I calculated the maximum atomic spin moment, density of states near the Fermi level, distance to the site's neighbours and change in volume per atom of 12 point defects in crystals that contain nickel with PBEsol in VASP 6.6.1, and the table below lists the results.

```
crystal      crystal structure                      defect  max. spin moment of an atom (μB)  DOS within 0.4 eV of the Fermi level (states/eV per atom)  mean distance to neighbours (Å)  change in volume (%)
MnNiSb            half-Heusler                      25% Ge                               3.6                                                       0.31                            2.424                  −4.0
ZnNi3               Cu3Au type                      25% Cu                               0.4                                                       1.26                            2.474                  −0.9
FeNiPdPt                  Pmmm                    12.5% Al                               3.1                                                       0.97                            2.623                  −0.5
LaNi5                   P6/mmm                       25% K                               0.4                                                       1.17                            3.057                   0.1
CoNiPt                    P3m1                    11.1% Cu                               1.8                                                       1.17                            2.593                   0.2
Cr2NiO4                 spinel  Cu-doped, cell of 28 atoms                               2.6                                                       0.49                            1.973                   0.3
Mn6Ni16P7                Fm-3m  Cl-doped, cell of 29 atoms                               3.4                                                       0.52                            2.228                   0.7
Co3Ni4Pt                P4/mmm                      25% Cu                               1.7                                                       1.20                            2.571                   1.1
HfCoNiSi2                I-4m2                    11.1% Au                               0.4                                                       0.62                            2.395                   1.6
Ni                         fcc                      3.7% W                               0.6                                                       1.47                            2.471                   1.7
FeCoNi                    P3m1                      25% Zn                               2.4                                                       1.18                            2.492                   1.9
Fe5Co2NiPt2             P4/mmm                      20% Ag                               2.8                                                       0.81                            2.759                   4.1
```

The change in volume per atom ranges from −4.0 % for MnNiSb with 25% Ge to 4.1 % for Fe5Co2NiPt2 with 20% Ag. In this set the density of states near the Fermi level does not follow the change in volume per atom in any clear way. Averaged over the 5 crystals that contain cobalt, the change in volume per atom is 1.8 %. For the rest it is −0.4 %.